Table of ionisation energy, electron affinity and minimum direct gap for films that contain magnesium

Below are 6 films that contain magnesium. For each, the table gives ionisation energy, electron affinity and minimum direct gap as calculated with RPBE in SIESTA 5.4.2. Before these calculations, all structures had been relaxed with PBE.

| crystal | crystal structure | film | ionisation energy (eV) | electron affinity (eV) | minimum direct gap (eV) |
|---|---|---|---|---|---|
| Mg2ZnHgTe4(11-20) | R3m | 11.4 Å | 5.26 | 3.567 | 1.689 |
| MgTi2O5(001) | Cmcm | 10.1 Å | 5.70 | 3.542 | 2.548 |
| MgCdSe2(10-10) | P6_3mc | 11.2 Å | 5.66 | 4.267 | 1.390 |
| Mg2Zn2HgTe5(11-20) | R3m | 9.1 Å | 5.36 | 3.505 | 1.851 |
| Mg3Cd3Te2SeS3(10-10) | P31m | 13.0 Å | 5.78 | 3.738 | 2.040 |
| Mg2Cd2TeSe3(11-20) | P3m1 | 11.0 Å | 5.69 | 3.717 | 1.970 |

For minimum direct gap, the top value is 2.548 eV, for MgTi2O5(001). The bottom value is 1.390 eV, for MgCdSe2(10-10). Ionisation energy and minimum direct gap tend to rise together. Where the ionisation energy is higher, the minimum direct gap is mostly larger. Compare MgCdSe2(10-10) with Mg2ZnHgTe4(11-20). MgCdSe2(10-10) has the higher ionisation energy (5.66 eV against 5.26 eV), but its minimum direct gap is smaller (1.390 eV against 1.689 eV). MgTi2O5(001) and Mg2Cd2TeSe3(11-20) have nearly the same ionisation energy, 5.70 eV and 5.69 eV. Their minimum direct gap differs clearly: 2.548 eV for MgTi2O5(001), 1.970 eV for Mg2Cd2TeSe3(11-20).